# Magnesium interstitials in crystals that contain selenium: maximum shift of a host atom and defect formation energy

Here are the calculated maximum shift of a host atom and defect formation energy of 6 magnesium interstitials in crystals that contain selenium. Method: MACE-MPA-0, run in MACE.

```
crystal,crystal structure,defect,max. shift of a host atom (Å),defect formation energy (eV)
Mg2SeS,F-43m,"Mg interstitial, cell of 33 atoms",0.2,1.8
Mg3SeS2,I-4m2,"Mg interstitial, cell of 31 atoms",0.2,1.7
MgZn2SeS2,P3m1,"Mg interstitial, cell of 25 atoms",2.6,1.5
MgZnSe2,P3m1,"Mg interstitial, cell of 37 atoms",0.3,0.7
MgZnSeS,P3m1,"Mg interstitial, cell of 49 atoms",2.7,0.5
MgSc2Se4,spinel,"Mg interstitial, cell of 29 atoms",2.0,0.2
```

The maximum shift of a host atom and the defect formation energy mostly run against each other: a larger maximum shift of a host atom usually means a lower defect formation energy. The Mg interstitial in MgZn2SeS2 is an exception. Its maximum shift of a host atom is larger than that of the Mg interstitial in MgZnSe2 (2.6 Å against 0.3 Å), but its defect formation energy is higher (1.5 eV against 0.7 eV). The defects are neutral. Their energies are for atoms exchanged with the pure elements.